Here are volume per atom and density of states at the Fermi level for 12 crystals of three elements. None of these are measured. They were calculated with PBEsol in the unnamed plane-wave code.

| crystal | structure | volume per atom (Å³) | DOS at the Fermi level (states/eV per atom) |
|---|---|---|---|
| Cd4SeS3 | R-3m | 20.293 | 0.082 |
| FePt3B4 | Pm | 9.897 | 0.357 |
| Al2SbP | R-3m | 19.267 | 0.359 |
| CoRuSi4 | P4/mmm | 13.558 | 0.413 |
| Ga2HgSn | Cm | 21.862 | 0.422 |
| Ga2SbP | R-3m | 19.682 | 0.428 |
| MgCuO2 | P-6m2 | 10.799 | 0.471 |
| HgSnPb2 | Cm | 27.484 | 0.496 |
| In2SbP | R-3m | 23.790 | 0.504 |
| CoPt3Sn4 | R3m | 18.168 | 0.509 |
| VZnNi | Imm2 | 11.984 | 0.834 |
| ZrTiGe2 | P-6m2 | 17.427 | 0.879 |

There is no clear link between volume per atom and density of states at the Fermi level in these data.